**Table of density, volume per atom, refractive index and static permittivity for crystals that contain arsenic**

Each row is one of 8 crystals that contain arsenic. The columns hold the density, volume per atom, refractive index and static permittivity. We calculated them in the unnamed plane-wave code with r2SCAN.

| crystal | density (g/cm³) | volume per atom (Å³) | long-wavelength refractive index | static relative permittivity |
|---|---|---|---|---|
| Cs2Ca2SbAs (P4mm) | 3.721 | 40.4 | 2.35 | 10.89 |
| Al2Ga4As3P3 (C2) | 4.181 | 21.5 | 3.07 | 11.49 |
| Zr2As3PS12 (Pm) | 2.815 | 27.0 | 2.47 | 10.61 |
| Al2Ga4As3P3 (P1) | 4.178 | 21.5 | 3.06 | 11.44 |
| B2AsN (Cm) | 4.864 | 9.4 | 2.79 | 9.68 |
| Ac2AsH2Br (P-3m1) | 7.300 | 23.2 | 2.60 | 15.19 |
| Tl3AsS3 (R3m) | 6.724 | 27.7 | 2.87 | 21.50 |
| Zr2AsP3S12 (Pm) | 2.679 | 25.3 | 2.40 | 9.34 |

Compare the static permittivity with the density. On the whole, a higher static permittivity comes with a higher density. Compare Cs2Ca2SbAs with B2AsN. The static permittivity is 10.89 for Cs2Ca2SbAs and 9.68 for B2AsN. By the tendency, you would expect the opposite of what we find: the density of Cs2Ca2SbAs is lower, 3.721 g/cm³ against 4.864 g/cm³. The mean density is 3.463 g/cm³ for the 4 crystals that contain phosphorus. It is 5.652 g/cm³ for all the others.